## Computed densities of states near the Fermi level of crystals that contain silicon

Gathered in the table are 10 crystals that contain silicon, together with their densities of states near the Fermi level as calculated with VASP using revPBE. The structures had been optimised beforehand with PBEsol, a different method from that of the present calculations. Unlike the other entries, the mean atomic mass is taken from the formula rather than from the calculations.

| crystal | structure | DOS within 0.2 eV of the Fermi level (states/eV per atom) | mean atomic mass (u) |
|---|---|---|---|
| LaFeSi | P4/nmm | 0.897 | 74 |
| YRe2SiC | Cmcm | 0.434 | 100 |
| CoAgSi2 | Pmc2_1 | 0.370 | 56 |
| HfTiSi2Ge2 | C2 | 0.338 | 71 |
| NiPtMo2Si4 | Pm | 0.319 | 70 |
| HfTiSi2 | Pmn2_1 | 0.272 | 71 |
| NiSi | Pnma | 0.257 | 43 |
| TiNbSi4 | F222 | 0.255 | 42 |
| PdPtSi2 | Pmn2_1 | 0.254 | 89 |
| WSiGe | Cmmm | 0.172 | 95 |

Within this table, the mean atomic mass and the density of states near the Fermi level show no clear relation to each other. The density of states near the Fermi level spans the range from 0.172 states/eV per atom for WSiGe to 0.897 states/eV per atom for LaFeSi.